### Layer spacing and mean nearest-neighbour distance across sheets that contain selenium

The layer spacing and mean nearest-neighbour distance shown below for 9 sheets that contain selenium were calculated with CHGNet 0.3.0+D3(BJ), with every run done in the chgnet package.

```
crystal          form  layer spacing (Å)  mean nearest-neighbour distance (Å)
Sb4Te3Se3    2 layers              9.940                                2.901
MnBi2Te2Se2  2 layers             13.662                                2.872
WTeSe        2 layers              6.697                                2.616
WSe2         4 layers              6.439                                2.540
GaInSe2      2 layers              8.220                                2.478
GeSeS        2 layers              5.941                                2.470
WSeS         3 layers              6.208                                2.455
MoSeS        3 layers              6.203                                2.450
SiSeS        4 layers              5.988                                2.353
```

Of all the crystals in the table, MnBi2Te2Se2 has the largest layer spacing (13.662 Å) and GeSeS has the smallest layer spacing (5.941 Å). Crystals with a larger layer spacing tend to have a larger mean nearest-neighbour distance as well, though not without exceptions. The trend has exceptions. MoSeS has a larger layer spacing than GeSeS (6.203 Å against 5.941 Å), yet its mean nearest-neighbour distance, 2.450 Å, is smaller than that of GeSeS, 2.470 Å. Averaged over the 3 crystals that contain tellurium, the layer spacing is 10.100 Å. For the remaining crystals the mean is 6.500 Å.